**The densities of states at the Fermi level of crystals of four elements, calculated**

The table gives densities of states at the Fermi level for 9 crystals of four elements, calculated with revPBE in SIESTA. The structures used here were relaxed in advance at the PBEsol level. The column of mean atomic mass needs no calculation, only the formula.

| crystal | structure | mean atomic mass (u) | DOS at the Fermi level (states/eV per atom) |
|---|---|---|---|
| Co3W3SiGe2 | P-6 | 100.2 | 1.0 |
| Ti3Co3SiGe2 | P-6 | 54.9 | 0.8 |
| Hf3Co3SiGe2 | P-6 | 98.4 | 0.7 |
| Ta3Co3SiGe2 | P-6 | 99.2 | 0.7 |
| Zr3Co3SiGe2 | P-6 | 69.3 | 0.7 |
| MgTi2Se2S2 | C2/m | 48.9 | 0.6 |
| Ti2FeSe2S2 | C2/m | 53.4 | 0.5 |
| Ti2MnSe2S2 | C2/m | 53.2 | 0.4 |
| Ti2NiSe2S2 | C2/m | 53.8 | 0.3 |

Of the crystals listed, Co3W3SiGe2 has the highest density of states at the Fermi level (1.0 states/eV per atom). The lowest belongs to Ti2NiSe2S2 (0.3 states/eV per atom). On the whole, the mean atomic mass is higher where the density of states at the Fermi level is higher.

One exception: MgTi2Se2S2 has a higher density of states at the Fermi level than Ti2NiSe2S2, 0.6 states/eV per atom against 0.3 states/eV per atom, but a lower mean atomic mass, 48.9 u against 53.8 u. Taking the 4 crystals that contain sulfur, the density of states at the Fermi level averages 0.5 states/eV per atom, against 0.8 states/eV per atom for the remainder.